The following table gives the calculated lattice parameter c and formation energy of 8 crystals of space group P2_1 that contain ruthenium. The calculations were carried out with MACE-MPA-0 in MACE 0.3.16. The mean atomic mass is included for comparison. It is obtained from the formula rather than from the calculations.

```json
[
  {"crystal": "PdRuGe2", "c (Å)": 4.9159, "mean atomic mass (u)": 88.19, "formation energy (eV/atom)": -0.343},
  {"crystal": "Ru2SiC", "c (Å)": 4.8860, "mean atomic mass (u)": 60.56, "formation energy (eV/atom)": 0.097},
  {"crystal": "NiRuGe2", "c (Å)": 4.7609, "mean atomic mass (u)": 76.26, "formation energy (eV/atom)": -0.266},
  {"crystal": "Ru2SiSn", "c (Å)": 5.0427, "mean atomic mass (u)": 87.23, "formation energy (eV/atom)": -0.301},
  {"crystal": "Ru2SiPb", "c (Å)": 5.2598, "mean atomic mass (u)": 109.36, "formation energy (eV/atom)": 0.046},
  {"crystal": "GaRu2P", "c (Å)": 4.8670, "mean atomic mass (u)": 75.71, "formation energy (eV/atom)": -0.414},
  {"crystal": "Ru2SiGe", "c (Å)": 4.8266, "mean atomic mass (u)": 75.71, "formation energy (eV/atom)": -0.466},
  {"crystal": "Al2CoRu", "c (Å)": 4.7159, "mean atomic mass (u)": 53.49, "formation energy (eV/atom)": -0.436}
]
```

The lattice parameter c ranges from 4.7159 Å for Al2CoRu to 5.2598 Å for Ru2SiPb. In general, a larger lattice parameter c is accompanied by a higher mean atomic mass, although the relation is not strict. The tendency does not hold for Ru2SiC and NiRuGe2. Here Ru2SiC has the larger lattice parameter c (4.8860 Å, against 4.7609 Å for NiRuGe2), but its mean atomic mass, 60.56 u, is lower than the 76.26 u found for NiRuGe2. A mean lattice parameter c of 5.0038 Å is obtained for the 4 crystals that contain silicon, as compared with 4.8149 Å for the others. In the series Ru2SiGe 4.8266 Å, Ru2SiSn 5.0427 Å, Ru2SiPb 5.2598 Å, in which a single element is replaced by the next one down its group, the lattice parameter c rises at each step.